Maximum gap near the Fermi level and maximum atomic spin moment of point defects in crystals that contain nitrogen: calculated values

For 10 point defects in crystals that contain nitrogen, the maximum gap near the Fermi level and maximum atomic spin moment were computed with r2SCAN+D3(BJ) in VASP 6.6.1, and the results appear in the table. All crystal structures had been relaxed beforehand using r2SCAN.

```
crystal     crystal structure                                     defect  max. gap near the Fermi level (eV)  max. spin moment of an atom (μB)
Si3N4                   I-43d                N vacancy, cell of 27 atoms                                 2.1                               0.1
Sn3N4                   Fd-3m                 In-doped, cell of 28 atoms                                 0.4                               0.1
Al3P2N                   P3m1                 Ge-doped, cell of 24 atoms                                 0.3                               0.3
Li4HN                  I4_1/a                  O-doped, cell of 24 atoms                                 2.1                               0.0
Si3Sn3N8                   Pm                 Al-doped, cell of 28 atoms                                 1.8                               0.1
Si3Ge2SnN8                 C2               Ge vacancy, cell of 27 atoms                                 1.2                               0.6
Ge2SiN4                 I-42d               Si vacancy, cell of 27 atoms                                 1.4                               0.6
BN                zinc blende                 Hg-doped, cell of 54 atoms                                 3.6                               0.2
Al5GaN6                  P31m  N vacancy (site 1 of 3), cell of 35 atoms                                 2.4                               0.2
Mg2SiSnN4                  Pc  N vacancy (site 1 of 4), cell of 31 atoms                                 1.2                               0.1
```

No crystal in the table exceeded the maximum gap near the Fermi level of Hg-doped BN, which came to 3.6 eV, and none fell below the 0.3 eV of Ge-doped Al3P2N. There was no obvious pattern connecting the maximum gap near the Fermi level to the maximum atomic spin moment in this set.